The following table holds 8 films that contain tungsten together with their surface energy and mean nearest-neighbour distance, all calculated by me with MACE-MPA-0 in MACE.

| crystal | crystal structure | film | surface energy (J/m²) | mean nearest-neighbour distance (Å) |
|---|---|---|---|---|
| TiWSi2Ge2(100) | C2 | 6.2 Å | 1.52 | 2.560 |
| WN(10-10) | NiAs type | 9.8 Å | 1.67 | 2.140 |
| NbWSi4(100) | Cmmm | 6.9 Å | 1.83 | 2.575 |
| Nb2WMo2(010) | Fmm2 | 4.6 Å | 2.42 | 2.630 |
| NbW(010) | Cmme | 4.6 Å | 2.53 | 2.648 |
| ReW3(010) | Immm | 4.4 Å | 2.89 | 2.624 |
| TiWC2(10-10) | R-3m | 5.2 Å | 3.26 | 2.007 |
| WMo5(100) | P2/m | 8.2 Å | 3.28 | 2.613 |

In this table I find no clear relation between the surface energy and the mean nearest-neighbour distance. Although TiWC2(10-10) and WMo5(100) have nearly equal surface energies, 3.26 J/m² and 3.28 J/m², their mean nearest-neighbour distances of 2.007 Å and 2.613 Å are clearly different.